# Data brief: density of states near the Fermi level and work function of films with (110) faces

Below are 13 films with (110) faces with their density of states near the Fermi level and work function. All values were calculated with LDA using Quantum ESPRESSO. The crystal structures had been relaxed beforehand with PBEsol.

```
crystal       crystal structure                     film  DOS within 0.2 eV of the Fermi level (states/eV per atom)  work function (eV)
Al2CuAg(110)               P4mm                    7.9 Å                                                       0.39                4.59
TiN(110)              rock salt                    8.9 Å                                                       0.38                3.47
Rh(110)                     fcc                   13.4 Å                                                       1.50                5.04
LaTiSi2(110)             Pmn2_1                   10.1 Å                                                       0.78                3.51
HfAl(110)                     –  12 Å, Hf at the surface                                                       0.94                3.48
InB2N3(110)                   –   8 Å, In at the surface                                                       0.26                4.23
W6C5(110)                  C2/m                    8.7 Å                                                       0.38                4.69
NiW(110)                      –    9 Å, W at the surface                                                       0.92                4.71
W(110)                        –    9 Å, W at the surface                                                       0.72                5.07
LaH2(110)              fluorite                    7.9 Å                                                       0.32                2.13
Ti2CN(110)               P4/mmm                    8.5 Å                                                       0.25                3.93
LaYAu2(110)                   –   10 Å, Y at the surface                                                       0.82                3.53
NiPtSi2(110)               P4mm                    4.6 Å                                                       0.24                5.21
```

The highest density of states near the Fermi level belongs to Rh(110) and the lowest density of states near the Fermi level to NiPtSi2(110). No clear link between the work function and the density of states near the Fermi level appears in these data.